We calculated the band gaps of 11 crystals of space group P3m1 that contain arsenic with PBE in GPAW 26.7.0, and the table summarizes the results. Structural relaxation was done beforehand with r2SCAN. Unlike the other columns, the mean atomic mass follows from the chemical formula and needs no calculation.

\begin{tabular}{lrr}
\hline
crystal & mean atomic mass (u) & band gap (eV) \\
\hline
AlGa2AsP2 & 50.5 & 1.359 \\
Al2GaAs3 & 58.1 & 1.180 \\
Al2InAs3 & 65.6 & 0.850 \\
AlInAsP & 61.9 & 0.725 \\
AlIn2AsP2 & 65.6 & 0.654 \\
AlGaBAs3 & 55.4 & 0.340 \\
AlGaInAs3 & 72.7 & 0.237 \\
Ga5InSbAs5 & 80.0 & 0.000 \\
Al3As2N & 40.8 & 0.000 \\
Al3AsPN & 33.5 & 0.000 \\
AlBiAsP & 85.5 & 0.000 \\
\hline
\end{tabular}

We see no clear trend connecting the band gap to the mean atomic mass here. One should expect band gaps from PBE to be smaller than measured band gaps.